I ran PET-OMAD-S calculations in UPET 0.3.1 for 7 crystals of space group P6_422 that contain silicon, and the table collects the resulting density, lattice parameter c and volume per atom.

\begin{tabular}{lrrr}
\hline
crystal & density (g/cm³) & c (Å) & volume per atom (Å³) \\
\hline
CrSi2 & 5.16 & 6.3175 & 11.6 \\
VSi2 & 4.76 & 6.3204 & 12.4 \\
MoSi2 & 6.37 & 6.5666 & 13.2 \\
WSi2 & 9.97 & 6.6083 & 13.3 \\
TaSi2 & 9.17 & 6.5510 & 14.3 \\
NbSi2 & 5.73 & 6.5666 & 14.4 \\
HfSi2 & 8.21 & 6.8164 & 15.8 \\
\hline
\end{tabular}

HfSi2 has the largest lattice parameter c, at 6.8164 Å, while CrSi2 has the smallest, at 6.3175 Å. In most cases, a crystal whose lattice parameter c is larger also has a volume per atom that is larger. MoSi2 and TaSi2 are a case where the trend breaks. Although MoSi2 has the larger lattice parameter c, at 6.5666 Å versus 6.5510 Å, its volume per atom is smaller, at 13.2 Å³ versus 14.3 Å³.